For 12 crystals that contain indium we computed the longitudinal speed of sound, shear modulus, transverse speed of sound and volume per atom at the SevenNet-0 level in SevenNet 0.13.0. The results are given in the following table.

```
crystal         structure  longitudinal speed of sound (km/s)  shear modulus (GPa)  transverse speed of sound (km/s)  volume per atom (Å³)
Mg2Al3InO8             Cm                                7.76                63.97                              3.95                 10.75
Sc2AlGa3In2O12         R3                                6.70                66.63                              3.44                 11.05
Sc6GaInN8            C2/m                                8.08               103.63                              4.50                 11.49
ScAlIn2O6           P-6m2                                6.86                62.88                              3.42                 12.28
ScAlInBiO6             R3                                5.60                52.12                              2.95                 13.64
MnInNi2          P4_2/mmc                                4.41                26.30                              1.76                 14.06
In2GeSnO7              Cm                                5.17                38.81                              2.63                 14.37
ScInN2              P-4m2                                6.14                46.99                              3.04                 15.30
AlGa3In2P6           P3m1                                5.17                28.68                              2.68                 22.59
GaIn3As4             Pmm2                                3.66                19.37                              1.92                 28.12
AlGa2InSb4           Pmm2                                3.48                14.60                              1.70                 31.70
AlIn3Au2Sb6          C222                                3.03                 8.03                              1.14                 33.57
```

As a rule of thumb for this table, the larger the volume per atom, the lower the shear modulus, although the trend is not strict. For Sc6GaInN8 against Mg2Al3InO8 it works the other way: the larger volume per atom belongs to Sc6GaInN8 (11.49 Å³ against 10.75 Å³), but the shear modulus of Sc6GaInN8 is higher (103.63 GPa against 63.97 GPa). Looking at the volume per atom, AlIn3Au2Sb6 comes out on top with 33.57 Å³, and Mg2Al3InO8 comes last with 10.75 Å³.